# Mean nearest-neighbour distance, minimum direct gap, formation energy and density of crystals of four elements

The following table contains calculated mean nearest-neighbour distance, minimum direct gap, formation energy and density for 13 crystals of four elements. The calculations used vdW-DF-C09 as implemented in SIESTA.

| crystal | structure | mean nearest-neighbour distance (Å) | minimum direct gap (eV) | formation energy (eV/atom) | density (g/cm³) |
|---|---|---|---|---|---|
| KV2HO6 | R3 | 1.7251 | 2.21 | -2.2029 | 3.21 |
| CsKCdSe2 | P-4m2 | 3.0116 | 1.10 | -0.7577 | 4.24 |
| ScNbP2Br2 | Pm | 2.5168 | 0.83 | -1.0630 | 4.37 |
| AlIn3As2P2 | Cm | 2.4992 | 0.55 | -0.2575 | 4.66 |
| MgZnCd2Se4 | Cm | 2.5441 | 1.11 | -0.7243 | 4.91 |
| TaNb2VO10 | Pm | 1.8328 | 1.67 | -2.8041 | 5.10 |
| ZnGe2SnO7 | C2 | 1.8306 | 1.86 | -1.6462 | 5.35 |
| In4Te2SeS | P3m1 | 2.7331 | 0.16 | -0.4027 | 5.43 |
| TaNb2SbO10 | Pm | 1.9055 | 1.56 | -2.4384 | 5.47 |
| SbAsTe2Se | R3m | 2.9191 | 0.25 | -0.1362 | 6.19 |
| GaInCu2O4 | P-3m1 | 1.9111 | 0.88 | -1.2966 | 6.25 |
| Mo2TeSe2S | P3m1 | 2.5408 | 0.73 | -0.6330 | 6.79 |
| HfTiPb2O6 | Fm-3m | 2.1490 | 2.48 | -2.6885 | 9.36 |

The highest and lowest values of the formation energy are those of SbAsTe2Se (-0.1362 eV/atom) and TaNb2VO10 (-2.8041 eV/atom). A larger minimum direct gap tends to accompany a lower formation energy, though not in every case.

KV2HO6 departs from this tendency: its minimum direct gap is larger than that of TaNb2VO10 (2.21 eV against 1.67 eV), yet its formation energy is higher (-2.2029 eV/atom against -2.8041 eV/atom). MgZnCd2Se4 and ScNbP2Br2 also run counter to the tendency. Although MgZnCd2Se4 has the larger minimum direct gap, at 1.11 eV compared with 0.83 eV, its formation energy of -0.7243 eV/atom is higher than the -1.0630 eV/atom of ScNbP2Br2. The 6 crystals in the table that contain oxygen differ in mean formation energy from the others: -2.1795 eV/atom compared with -0.5678 eV/atom.